# Point defects in crystals that contain zinc: maximum atomic spin moment and density of states near the Fermi level

Calculations with PBEsol in VASP 6.6.1 gave the maximum atomic spin moment and density of states near the Fermi level of 11 point defects in crystals that contain zinc shown in the table.

```
crystal     crystal structure                                                       defect  max. spin moment of an atom (μB)  DOS within 0.4 eV of the Fermi level (states/eV per atom)
ZnNi3              Cu3Au type                                                       25% Cu                               0.4                                                      1.257
Mg2ZnCuO4               P-6m2                                 Zn vacancy, cell of 31 atoms                               0.5                                                      0.246
ZnRu2Si                P4/mmm                                                       25% Fe                               1.4                                                      0.772
ZnCu                CsCl type                                                     12.5% Fe                               2.1                                                      0.265
ZnNi                   P4/mmm                                                     12.5% Fe                               2.1                                                      0.507
ZnCoO2                  P-4m2                             O interstitial, cell of 33 atoms                               2.3                                                      0.461
ZnFe2Ni3                 Pmmm  Zn-on-Ni antisite (next to 8 Fe and 4 Ni), cell of 36 atoms                               2.5                                                      0.756
Na2ZnFeAs2              P-4m2                                 Fe vacancy, cell of 23 atoms                               2.7                                                      0.521
MnZn                CsCl type                                                     12.5% Ga                               2.7                                                      0.615
MnZnNi6                P4/mmm                                   In-doped, cell of 32 atoms                               3.1                                                      1.180
Mg6ZnCrO8              P4/mmm                            Li interstitial, cell of 33 atoms                               3.5                                                      0.091
```

The highest density of states near the Fermi level in the table is that of ZnNi3 with 25% Cu (1.257 states/eV per atom), the lowest that of the Li interstitial in Mg6ZnCrO8 (0.091 states/eV per atom). There is no evident relation between maximum atomic spin moment and density of states near the Fermi level among these crystals. The 4 crystals that contain nickel have a mean density of states near the Fermi level of 0.925 states/eV per atom. For the others, the mean is 0.424 states/eV per atom.